The table lists the mean nearest-neighbour distance, density and formation energy of 12 crystals that contain gallium, as calculated with PET-OMat-S in UPET 0.3.1. Do not count the mean atomic mass among the results. You can work it out from the formula.

| crystal | mean atomic mass (u) | mean nearest-neighbour distance (Å) | density (g/cm³) | formation energy (eV/atom) |
|---|---|---|---|---|
| ErScGaAu (F-43m) | 119.7 | 3.0226 | 9.352 | −0.69 |
| Al3GaSb3P (R3m) | 68.4 | 2.5383 | 4.111 | −0.21 |
| Al2Ga3P5 (Cm) | 41.8 | 2.3823 | 3.326 | −0.50 |
| BaGaCuP2 (I-4m2) | 66.5 | 2.6398 | 5.297 | −0.58 |
| Al4Ga4P3N5 (Pm) | 34.4 | 2.0088 | 3.977 | −0.57 |
| AlGaBiP (Ima2) | 84.2 | 2.4998 | 5.237 | −0.10 |
| Al2GaInN4 (I-4) | 36.8 | 1.9489 | 5.051 | −0.81 |
| AlGa2In2Sb5 (C222_1) | 100.5 | 2.7415 | 5.120 | −0.12 |
| AlGa2As3 (I-4m2) | 65.2 | 2.4860 | 4.564 | −0.38 |
| Al2GaB3N6 (P31m) | 20.0 | 1.6540 | 3.908 | −0.81 |
| Ga2PdPt (P4/mmm) | 110.2 | 2.7056 | 11.998 | −0.52 |
| NaLiGa8 (C2/m) | 58.8 | 2.6887 | 4.852 | −0.13 |

Start with the extremes. Ga2PdPt has the highest density in the table, at 11.998 g/cm³. Al2Ga3P5 has the lowest, at 3.326 g/cm³. There is a trend here. As the density goes up, the mean atomic mass tends to go up too. Expect some exceptions. Not every pair follows the trend. For Al2GaInN4 the density is 5.051 g/cm³ and the mean atomic mass is 36.8 u. For Al3GaSb3P they are 4.111 g/cm³ and 68.4 u. So Al2GaInN4 has the higher density, but its mean atomic mass is lower. Al3GaSb3P is less dense than Al2GaInN4, even though its atoms are heavier. The reason is that they take up more room: 27.62 Å³ per atom against 12.10 Å³. We see the same kind of exception for BaGaCuP2 and AlGa2In2Sb5. The density is higher for BaGaCuP2 (5.297 g/cm³) than for AlGa2In2Sb5 (5.120 g/cm³). The mean atomic mass does not follow. It is lower for BaGaCuP2 (66.5 u) than for AlGa2In2Sb5 (100.5 u). Why is AlGa2In2Sb5 the less dense one? Its atoms are heavier, so mass does not explain it. The volume does. Each atom of AlGa2In2Sb5 occupies 32.59 Å³, against 20.85 Å³ in BaGaCuP2. Look at the 8 crystals that contain aluminium. On average their density is 4.412 g/cm³. For all the others it is 7.875 g/cm³. The density of Al2GaInN4 is 5.051 g/cm³. That of AlGa2In2Sb5 is 5.120 g/cm³, almost the same. The mean atomic mass values are 36.8 u and 100.5 u. These differ clearly.